The table lists the effective electron mass, effective hole mass and band gap of 11 crystals that contain phosphorus, calculated with r2SCAN in VASP. Unlike the other columns, the mean atomic mass derives from the formula rather than from the calculations.

```
crystal     structure  electron mass (mₑ)  hole mass (mₑ)  mean atomic mass (u)  band gap (eV)
In2AsP           Ima2               0.038           0.098                 83.88          0.505
AlIn3Sb2P2         C2               0.061           0.123                 84.61          0.369
Ga2In2AsP3       Amm2               0.091           0.173                 67.12          1.009
InSnPS6            R3               0.198           0.692                 50.76          0.995
Al3GaSb3P          Pm               0.244           0.230                 68.37          0.728
Al4AsP3         P-43m               0.301           0.339                 34.47          1.620
Ga4AsP3         I-42m               0.358           0.203                 55.84          1.701
Al5B2P7           R3m               0.365           0.357                 26.67          1.434
SrMg2AsP         P4mm               0.369           0.639                 48.43          2.010
Ag6AsPS6           R3               0.474           0.568                 67.53          1.398
CsSnP          P4/nmm               1.154           1.111                 94.20          0.851
```

The effective electron mass ranges from 0.038 mₑ for In2AsP to 1.154 mₑ for CsSnP. In most pairs of crystals, the one whose effective electron mass is larger also has the larger effective hole mass. Ga4AsP3 has a larger effective electron mass than InSnPS6 (0.358 mₑ against 0.198 mₑ), yet its effective hole mass is smaller, at 0.203 mₑ against 0.692 mₑ. Averaged over the 4 crystals that contain indium, the effective electron mass is 0.097 mₑ, compared with 0.466 mₑ for the remaining entries.